### Crystals that contain oxygen: refractive index, formation energy and band gap

For 6 crystals that contain oxygen, the table gives the refractive index, formation energy and band gap that the unnamed code yields at the r2SCAN+D3(BJ)-ATM level. The formula alone fixes the mean atomic mass, so the calculations do not affect it.

```
crystal    structure  long-wavelength refractive index  mean atomic mass (u)  formation energy (eV/atom)  band gap (eV)
LaAlO3          R-3c                               2.1                 42.78                     -3.6656            4.4
Ba2ZrTiO6      Fm-3m                               2.3                 50.97                     -3.5493            2.8
ScAlO3          R-3c                               2.1                 23.99                     -3.5239            4.5
SiO2          P3_221                               1.6                 20.03                     -3.0391            6.7
Ba2NbGaO6     P4/mmm                               2.2                 53.33                     -2.9449            1.0
SnO2          P3_221                               1.9                 50.24                     -1.4741            2.3
```

Crystals with a larger band gap mostly have a lower mean atomic mass. Ba2ZrTiO6 and SnO2 run against this tendency: Ba2ZrTiO6 has the larger band gap of the two (2.8 eV against 2.3 eV), yet its mean atomic mass, 50.97 u, is higher than that of SnO2, 50.24 u. The table places SiO2 at the top in band gap, with 6.7 eV, and Ba2NbGaO6 at the bottom, with 1.0 eV.